Below are the maximum shift of a host atom and defect formation energy of 7 potassium interstitials in crystals that contain potassium. The values are results of PBEsol calculations carried out with VASP.

```
crystal   crystal structure                            defect  max. shift of a host atom (Å)  defect formation energy (eV)
KAuCl4               P2_1/c  K interstitial, cell of 25 atoms                            1.2                        -2.444
K                       bcc  K interstitial, cell of 33 atoms                            1.8                         0.546
KLiTa2O6                 R3  K interstitial, cell of 31 atoms                            3.8                        -0.271
K4Br2O               I4/mmm  K interstitial, cell of 36 atoms                            0.7                         1.083
K4NiPtH4             P4/mmm  K interstitial, cell of 31 atoms                            0.6                         1.690
K2Sn2O3               I2_13  K interstitial, cell of 29 atoms                            0.5                         2.867
K2S            antifluorite  K interstitial, cell of 25 atoms                            0.2                         1.181
```

The defect formation energy and the maximum shift of a host atom tend to change in opposite directions: crystals with a higher defect formation energy mostly have a smaller maximum shift of a host atom. The K interstitial in K has a higher defect formation energy than the K interstitial in KAuCl4 (0.546 eV against -2.444 eV), but its maximum shift of a host atom is larger (1.8 Å against 1.2 Å). The K interstitial in K2Sn2O3 has the highest defect formation energy (2.867 eV) and the K interstitial in KAuCl4 the lowest (-2.444 eV).

Here the defects carry no charge, and the energies are calculated for atoms exchanged with the pure elements.